# The electron affinity and ionisation energy of single layers

For 15 single layers, the table gives the electron affinity and ionisation energy as calculated with HSE06@PBE in GPAW. The calculations start from structures relaxed earlier with r2SCAN+D3(BJ).

```json
[
  {"crystal": "ZrPbBr6", "electron affinity (eV)": 3.5, "ionisation energy (eV)": 7.531},
  {"crystal": "AgNO2", "electron affinity (eV)": 4.7, "ionisation energy (eV)": 7.288},
  {"crystal": "BiBr3", "electron affinity (eV)": 3.9, "ionisation energy (eV)": 7.715},
  {"crystal": "CdH2O2", "electron affinity (eV)": 1.8, "ionisation energy (eV)": 5.732},
  {"crystal": "In2Se3", "electron affinity (eV)": 3.9, "ionisation energy (eV)": 5.911},
  {"crystal": "CaH2O2", "electron affinity (eV)": 1.0, "ionisation energy (eV)": 6.341},
  {"crystal": "As2O3", "electron affinity (eV)": 1.5, "ionisation energy (eV)": 6.817},
  {"crystal": "MoS2", "electron affinity (eV)": 3.9, "ionisation energy (eV)": 6.071},
  {"crystal": "ZrS2", "electron affinity (eV)": 4.8, "ionisation energy (eV)": 7.009},
  {"crystal": "Cd3Br4Cl2", "electron affinity (eV)": 3.6, "ionisation energy (eV)": 8.162},
  {"crystal": "Bi2Sb2Te5Se", "electron affinity (eV)": 4.3, "ionisation energy (eV)": 5.367},
  {"crystal": "ZnH2O2", "electron affinity (eV)": 1.3, "ionisation energy (eV)": 5.479},
  {"crystal": "SiH", "electron affinity (eV)": 2.6, "ionisation energy (eV)": 5.513},
  {"crystal": "Ga5InTe6", "electron affinity (eV)": 3.3, "ionisation energy (eV)": 5.305},
  {"crystal": "YCl3", "electron affinity (eV)": 2.7, "ionisation energy (eV)": 9.358}
]
```

Across these crystals, the electron affinity gives no clear indication of the ionisation energy. The electron affinity ranges from 1.0 eV for CaH2O2 to 4.8 eV for ZrS2.